Here are 11 crystals of 5 elements with their mean nearest-neighbour distance and formation energy. The values come from MACE-MPA-0 calculations run in MACE. Mean atomic mass is listed for reference. It follows from the formula.

```
crystal        structure  mean nearest-neighbour distance (Å)  mean atomic mass (u)  formation energy (eV/atom)
Ba2SrTi4PbO12         Cm                               2.0411                  47.6                      -3.057
Ca2Pb2BiSbS         I4mm                               2.8937                 122.5                      -0.637
Ca2MgP2H4O10         P-1                               1.4949                  17.4                      -2.426
Al6Co2NiCuAg2       Pmm2                               2.5125                  51.5                      -0.298
ZrHfGeSnO6           R3m                               2.0505                  55.7                      -2.620
MgAu2SiSe3S           Cm                               2.3334                  89.4                      -0.418
Mn6ZnHgCN         P4/mmm                               2.1122                  62.2                      -0.096
SrCaZrSnO6        P4/mmm                               2.2288                  43.4                      -2.783
SrZrHfPbO6         F-43m                               2.2519                  66.1                      -3.034
ZrRuSnPbO6           R3m                               2.1069                  61.4                      -1.825
YSc2Ga4InN8        I-4m2                               2.0403                  42.8                      -0.747
```

As a rule, though with exceptions, the mean atomic mass is higher where the mean nearest-neighbour distance is larger. This does not hold for Al6Co2NiCuAg2 and Mn6ZnHgCN, though: the mean nearest-neighbour distance of Al6Co2NiCuAg2 is larger (2.5125 Å compared with 2.1122 Å), yet its mean atomic mass is lower than that of Mn6ZnHgCN (51.5 u compared with 62.2 u). Ca2Pb2BiSbS has the largest mean nearest-neighbour distance in the table at 2.8937 Å, and Ca2MgP2H4O10 the smallest at 1.4949 Å.